**Point defects in crystals that contain phosphorus: defect formation energy and maximum gap near the Fermi level**

We run CP2K 2026.2 with LDA on 15 point defects in crystals that contain phosphorus and report their calculated defect formation energy and maximum gap near the Fermi level in the table.

| crystal | crystal structure | defect | defect formation energy (eV) | max. gap near the Fermi level (eV) |
|---|---|---|---|---|
| Al4AsP3 | I-42m | O interstitial, −0.5% biaxial strain in the (001) plane, cell of 41 atoms | -2.215 | 1.5 |
| GaAlP2 | P-4m2 | Ga vacancy, cell of 31 atoms | 4.508 | 1.2 |
| ZnGeP2 | I-42d | Zn vacancy, cell of 31 atoms | 2.965 | 1.0 |
| Al2AsP | R3m | P vacancy, cell of 51 atoms | 4.321 | 0.9 |
| GaP | zinc blende | P vacancy, cell of 31 atoms | 2.808 | 0.8 |
| Al2In2As3P | R3m | O interstitial, cell of 33 atoms | -1.944 | 0.7 |
| GaIn5P6 | P-4m2 | Ga-on-In antisite (site 3 of 3), cell of 24 atoms | -0.300 | 0.6 |
| AlP | wurtzite | P-on-Al antisite, cell of 36 atoms | 1.586 | 0.6 |
| Al8Sb3As2P3 | P3m1 | Sb-on-Al antisite (next to 1 As and 3 Sb), cell of 48 atoms | 2.010 | 0.5 |
| AsP | – | P vacancy (site 2 of 3), sheet, cell of 35 atoms | 0.965 | 0.5 |
| Al2In3As4P | R3m | P-on-As antisite (next to 1 Al and 3 In), cell of 30 atoms | -0.158 | 0.5 |
| GaInAsP | R3m | Ga interstitial, +1.5% biaxial strain in the (0001) plane, cell of 29 atoms | 2.169 | 0.3 |
| CuP2 | P2_1/c | H interstitial, cell of 25 atoms | 1.038 | 0.3 |
| AlGaSbP | R3m | Ga-on-Al antisite, cell of 28 atoms | 0.375 | 0.3 |
| AlB3As2P2 | R3m | Al-on-As antisite (3-fold site), cell of 32 atoms | 2.286 | 0.2 |

The defect formation energy does not follow the maximum gap near the Fermi level in any clear way here. At 4.508 eV, the defect formation energy of the Ga vacancy in GaAlP2 exceeds that of every other crystal here, and at -2.215 eV, the defect formation energy of the O interstitial in Al4AsP3 falls below all the rest. The 4 crystals that contain indium have a mean defect formation energy of -0.058 eV, the others one of 1.877 eV.